# Computed minimum direct gaps for a set of crystals that contain hafnium

This entry collects minimum direct gaps for 12 crystals that contain hafnium. The values come from r2SCAN calculations carried out in Quantum ESPRESSO. Structural relaxation was carried out separately, with PBEsol, before these values were calculated. No calculation is needed for the mean atomic mass, which is determined by the formula.

| crystal | minimum direct gap (eV) | mean atomic mass (u) |
|---|---|---|
| Zr3HfO8 (C2/m) | 4.21 | 48 |
| Sr2ZrHfO6 (I4/m) | 4.39 | 54 |
| BaSrHfTiO6 (Pmm2) | 3.12 | 55 |
| CaHfSO2 (P4/mmm) | 3.00 | 57 |
| HfZnO3 (R-3) | 4.84 | 58 |
| Ba2HfTiO6 (Pmm2) | 3.12 | 60 |
| CaHfN2 (I4_1/amd) | 0.29 | 62 |
| Rb2HfCl6 (Fm-3m) | 4.27 | 62 |
| SrHfO3 (cubic perovskite) | 4.25 | 63 |
| Cs4HfTiCl12 (R-3m) | 2.84 | 66 |
| HfO2 (I4_1/amd) | 4.90 | 70 |
| Hf2SN2 (Immm) | 2.13 | 83 |

The minimum direct gap shows no obvious dependence on the mean atomic mass across the table. In terms of minimum direct gap, HfO2 comes top with 4.90 eV and CaHfN2 bottom with 0.29 eV. Among the 8 crystals that contain oxygen, the minimum direct gap averages 3.98 eV. Among the remaining crystals it averages 2.38 eV. The mean atomic mass of CaHfN2, 62 u, is close to that of SrHfO3, 63 u. Their minimum direct gap, however, is quite different, at 0.29 eV and 4.25 eV.